## A table of band gaps for crystals that contain barium

The following table collects band gaps for 8 crystals that contain barium. These are calculated values, obtained with HSE03 using the unnamed code. Before these calculations, the structures had been relaxed with another method, PBE. We should keep in mind that the mean atomic mass is taken from the formula. It is not a calculated result.

\begin{tabular}{lrrr}
\hline
crystal & structure & mean atomic mass (u) & band gap (eV) \\
\hline
BaPbO3 & cubic perovskite & 78.5 & 0.000 \\
BaSrPb2O6 & P4/mmm & 73.5 & 0.000 \\
Ba2HfPbO6 & P4/mmm & 75.6 & 1.033 \\
BaSrTiPbO6 & Pmm2 & 57.6 & 2.322 \\
BaSrZrPbO6 & Pmm2 & 61.9 & 2.526 \\
BaCaTi2O6 & P4mm & 36.9 & 3.309 \\
BaLiLuTeO6 & F-43m & 54.3 & 4.226 \\
BaF2 & Pnma & 58.4 & 8.699 \\
\hline
\end{tabular}

Among the crystals, 5 contain lead. Their mean band gap is 1.176 eV, against 5.411 eV for the other crystals. There is a tendency in the table for the mean atomic mass to be lower where the band gap is larger. We should not read too much into this tendency. For BaF2 the band gap is 8.699 eV and for BaCaTi2O6 it is 3.309 eV, so BaF2 has the larger band gap. Its mean atomic mass, however, is higher, at 58.4 u against 36.9 u.